**Computed values for crystals that contain oxygen: maximum zone-centre phonon frequency without LO shift and mean nearest-neighbour distance**

Below, 10 crystals that contain oxygen are compared by their maximum zone-centre phonon frequency without LO shift and mean nearest-neighbour distance, each calculated with SevenNet-0 as implemented in SevenNet.

| crystal | max. phonon at Γ, no LO shift (cm⁻¹) | mean nearest-neighbour distance (Å) |
|---|---|---|
| YTi2CuO6 (Pmn2_1) | 688 | 1.92 |
| NaLaZr2O6 (I-42m) | 772 | 2.20 |
| ZnCuSn2O6 (R3) | 557 | 2.05 |
| YOF (R-3m) | 453 | 2.34 |
| HfZn2PbO6 (R3) | 641 | 2.04 |
| TiRuPb2O6 (Pmm2) | 575 | 2.07 |
| Zr2NO (R-3m) | 450 | 2.29 |
| Sc2SeSO (P6_3mc) | 372 | 2.40 |
| Zn4GeO5 (R3m) | 520 | 2.01 |
| LiHgPO4 (Pnma) | 1020 | 1.75 |

Looking down the table, the crystals with a higher maximum zone-centre phonon frequency without LO shift mostly show a smaller mean nearest-neighbour distance. Still, there are departures from the trend, such as NaLaZr2O6 and Zn4GeO5. Here NaLaZr2O6 has the higher maximum zone-centre phonon frequency without LO shift, at 772 cm⁻¹ against 520 cm⁻¹, while its mean nearest-neighbour distance is larger, at 2.20 Å against 2.01 Å. Of all entries, LiHgPO4 shows the highest maximum zone-centre phonon frequency without LO shift, 1020 cm⁻¹, and Sc2SeSO the lowest, 372 cm⁻¹.